## Young's modulus, minimum direct gap and Debye temperature of crystals that contain scandium

For 16 crystals that contain scandium, the table gives the Young's modulus, minimum direct gap and Debye temperature. These values come from calculations with r2SCAN, carried out in the unnamed plane-wave code.

```
crystal       structure  Young's modulus (GPa)  minimum direct gap (eV)  elastic Debye temperature (K)
ScN           rock salt                    400                      1.3                            914
Sc4InN5            Immm                    355                      1.2                            770
Sc3InN4           Pm-3m                    351                      1.1                            749
ScGa3O6              R3                    242                      4.3                            617
ScGaO3              R32                    236                      4.7                            638
ScGaO3              R3c                    219                      4.7                            614
ScAlIn2O6         P-6m2                    200                      3.1                            540
LaSc2AlO6            R3                    189                      4.9                            560
Sc2AlN3              R3                    172                      2.7                            618
ScPtSb     half-Heusler                    156                      1.1                            304
ScTaPb2O6          Amm2                    139                      3.4                            341
ScAlBi2O6         P-6m2                    132                      2.0                            367
ScN         zinc blende                    130                      2.8                            518
NaScZn4P4          P2/m                    124                      0.5                            436
CsScMo2O8         P-3m1                     48                      4.1                            287
ScSbO4              I-4                     13                      4.4                            165
```

As a rule, though not a strict one, the crystals with a higher Debye temperature are also those with a higher Young's modulus. ScN (zinc blende) does not fit this tendency: its Debye temperature is higher than that of ScPtSb (518 K against 304 K), yet its Young's modulus is lower (130 GPa against 156 GPa).